The table lists the mean nearest-neighbour distance and density of 10 crystals that contain palladium, calculated with PBEsol in the unnamed code. The mean atomic mass was not calculated with the method above. It follows from the chemical formula.

| crystal | structure | mean atomic mass (u) | mean nearest-neighbour distance (Å) | density (g/cm³) |
|---|---|---|---|---|
| Pd2Pt | Cmcm | 136.0 | 2.74 | 15.39 |
| LiCdPd6 | P4/mmm | 94.7 | 2.71 | 10.70 |
| Ni7Cu4PdSn4 | Pmmm | 77.9 | 2.60 | 9.85 |
| NiPd2Pt | R3m | 116.7 | 2.60 | 14.08 |
| Al2CoPd6 | Cm | 83.5 | 2.57 | 9.94 |
| Pd6SiGe2 | P-6 | 90.2 | 2.48 | 10.33 |
| TiNiPd2Si4 | Pm | 54.0 | 2.40 | 6.35 |
| NiPd3Si8 | Pm-3m | 50.2 | 2.39 | 5.50 |
| CoPdGe2 | Pmc2_1 | 77.7 | 2.37 | 9.10 |
| Pd2B | I4/mcm | 74.5 | 2.31 | 10.75 |

The density and the mean atomic mass tend to rise together: a higher density usually goes with a higher mean atomic mass. An exception is Pd2B, whose density of 10.75 g/cm³ is higher than that of Al2CoPd6 (9.94 g/cm³), while its mean atomic mass, 74.5 u, is lower than that of Al2CoPd6, 83.5 u.

Although Al2CoPd6 has heavier atoms than Pd2B, its density is lower. The reason is the volume per atom, which is 14.0 Å³ for Al2CoPd6 and only 11.5 Å³ for Pd2B. For the 3 crystals that contain silicon, the mean density comes to 7.39 g/cm³. The remaining crystals have a mean of 11.40 g/cm³.